Notes on band gaps of crystals that contain gallium

The table below lists the band gaps of 8 crystals that contain gallium, which I calculated with r2SCAN+rVV10 in the unnamed code. I did not relax the structures with the method used for these numbers. They were relaxed with PBE+D3(BJ) first. Mean atomic mass is taken from the formula and is not an output of the runs.

<table>
<tr><th>crystal</th><th>mean atomic mass (u)</th><th>band gap (eV)</th></tr>
<tr><td>Ga3InTeS3 (P3m1)</td><td>68</td><td>0.6</td></tr>
<tr><td>Ga3InSeS3 (P3m1)</td><td>62</td><td>1.6</td></tr>
<tr><td>Ga6TeSe3S2 (Cm)</td><td>71</td><td>1.2</td></tr>
<tr><td>Ga4TeSe3 (P3m1)</td><td>80</td><td>0.9</td></tr>
<tr><td>VGaSe2S2 (P-6m2)</td><td>57</td><td>0.0</td></tr>
<tr><td>Ga9In3TeSe2S9 (P31m)</td><td>64</td><td>1.4</td></tr>
<tr><td>Ga2TeSe (P3m1)</td><td>87</td><td>0.5</td></tr>
<tr><td>Ga2TeSe (P-3m1)</td><td>87</td><td>0.7</td></tr>
</table>

The band gap ranges from 0.0 eV for VGaSe2S2 to 1.6 eV for Ga3InSeS3. Set side by side, the mean atomic masses and band gaps of these crystals show no clear pattern. Among the entries, 3 crystals contain indium. Their mean band gap is 1.2 eV, while the others average 0.7 eV.